# Films with (010) faces that contain arsenic: electron affinity and ionisation energy

Here we compare 10 films with (010) faces that contain arsenic. We calculate their electron affinity and ionisation energy with HSE06, using VASP. The calculations start from crystal structures that PBE has already relaxed.

```
crystal          crystal structure    film  electron affinity (eV)  ionisation energy (eV)
Al4SbAsP2(010)                  Cm   8.1 Å                   4.005                    5.80
Al2GaAs2P(010)                Imm2  12.0 Å                   3.953                    5.73
GaIn2SbAs2(010)               Imm2  13.1 Å                   3.872                    4.94
Al3SbAsP(010)                 Imm2   8.2 Å                   3.998                    5.41
AlIn4As5(010)                   Cm   6.5 Å                   4.319                    5.42
GaIn2Sb2As(010)               Imm2  20.2 Å                   4.516                    4.89
AlGa2Sb2As(010)               Imm2   8.6 Å                   3.694                    5.09
AlGa2As2N(010)                Imm2   3.8 Å                   3.451                    4.97
In3AsP2(010)                  Imm2   6.4 Å                   4.272                    5.40
AlIn2AsP2(010)                Imm2  12.4 Å                   3.676                    5.61
```

The electron affinity does not follow the ionisation energy in any clear way across these crystals. The mean ionisation energy comes to 5.59 eV for the 5 crystals that contain phosphorus, against 5.06 eV for the rest. Of all entries, Al4SbAsP2(010) shows the highest ionisation energy (5.80 eV), while GaIn2Sb2As(010) shows the lowest ionisation energy (4.89 eV).